The table below lists the band gap, mean nearest-neighbour distance and ionisation energy of 15 films that contain arsenic, all calculated with PBEsol in GPAW.

| crystal | crystal structure | film | band gap (eV) | mean nearest-neighbour distance (Å) | ionisation energy (eV) |
|---|---|---|---|---|---|
| InBAs2(11-20) | P3m1 | 7.5 Å | 0.41 | 2.195 | 4.7 |
| Ga2InSbAs2(11-20) | P3m1 | 8.4 Å | 0.82 | 2.515 | 4.8 |
| Al2InAs3(11-20) | P3m1 | 8.2 Å | 1.08 | 2.472 | 5.2 |
| GaAlAs2(010) | Cm | 10.0 Å | 1.31 | 2.441 | 5.3 |
| In4AsPN2(100) | – | 8 Å, As at the surface | 0.90 | 2.220 | 5.2 |
| AlIn2As3(010) | Imm2 | 12.6 Å | 0.92 | 2.520 | 5.0 |
| AlGaSbAs(11-20) | – | 8 Å, Sb at the surface | 0.44 | 2.477 | 4.6 |
| Ga4InAs5(100) | I-4 | 13.7 Å | 0.72 | 2.504 | 5.0 |
| Ga3SbAs2(010) | Cc | 7.1 Å | 0.85 | 2.459 | 4.8 |
| AlGa2In2As5(010) | Cm | 4.1 Å | 1.56 | 2.452 | 5.3 |
| Ga3Sb2As(10-10) | – | 11 Å, As at the surface | 0.60 | 2.541 | 4.8 |
| Ga4SbAs3(010) | Cm | 8.2 Å | 1.16 | 2.464 | 5.1 |
| AlIn3As2P2(010) | Cm | 10.4 Å | 0.87 | 2.473 | 5.1 |
| GaAs(10-10) | wurtzite | 3.5 Å | 1.73 | 2.424 | 5.3 |
| AlAs(11-20) | wurtzite | 8.1 Å | 1.62 | 2.429 | 5.5 |

- No crystal in the table exceeds GaAs(10-10) in band gap (1.73 eV), and none falls below InBAs2(11-20) (0.41 eV).
- Crystals with a larger band gap mostly have a higher ionisation energy as well, although this is a tendency rather than a strict rule.
- A counterexample is found in AlIn2As3(010) and AlIn3As2P2(010): 0.92 eV against 0.87 eV in band gap, so AlIn2As3(010) has the larger band gap, but 5.0 eV against 5.1 eV in ionisation energy, so its ionisation energy is lower.